### Computed values of effective electron mass and band gap for crystals that contain antimony

The following table holds calculated effective electron mass and band gap for 13 crystals that contain antimony. The calculations used LDA and were run in VASP. The geometries come from an earlier relaxation with PBE. The mean atomic mass requires no calculation of the crystal. It follows from the formula alone.

| crystal | structure | mean atomic mass (u) | electron mass (mₑ) | band gap (eV) |
|---|---|---|---|---|
| Cs4Ag2BiSb | Amm2 | 134.8 | 0.197 | 0.76 |
| Cs2K2Ag2BiSb | Pm | 111.3 | 0.190 | 0.78 |
| CsK3Ag2BiSb | Pm | 99.6 | 0.194 | 0.74 |
| K4Ag2BiSb | Amm2 | 87.9 | 0.189 | 0.84 |
| Cs2LiSbBr6 | Amm2 | 87.4 | 0.139 | 0.50 |
| ScPb2SbO6 | Fm-3m | 67.7 | 0.298 | 2.55 |
| Ta2SbAsO8 | Pnn2 | 57.2 | 1.208 | 2.78 |
| Al12Sb2As9P | Pm | 53.0 | 0.184 | 1.10 |
| K4TaSbO6 | P3 | 46.3 | 1.391 | 2.82 |
| Li2TaSbO6 | R-3 | 41.3 | 0.641 | 2.81 |
| SbAsO5 | C2/c | 39.5 | 0.436 | 1.78 |
| Sb2AsPO10 | C2 | 36.4 | 0.516 | 2.10 |
| K4VSbO6 | P3 | 35.4 | 1.486 | 1.69 |

With 1.486 mₑ, K4VSbO6 has the largest effective electron mass of all, while the effective electron mass of Cs2LiSbBr6, 0.139 mₑ, is the smallest in the table. As a tendency, the band gap is larger in those crystals whose effective electron mass is larger. Cs4Ag2BiSb and Al12Sb2As9P go against this tendency: Cs4Ag2BiSb has the larger effective electron mass of the two (0.197 mₑ against 0.184 mₑ), yet its band gap, 0.76 eV, is smaller than that of Al12Sb2As9P, 1.10 eV.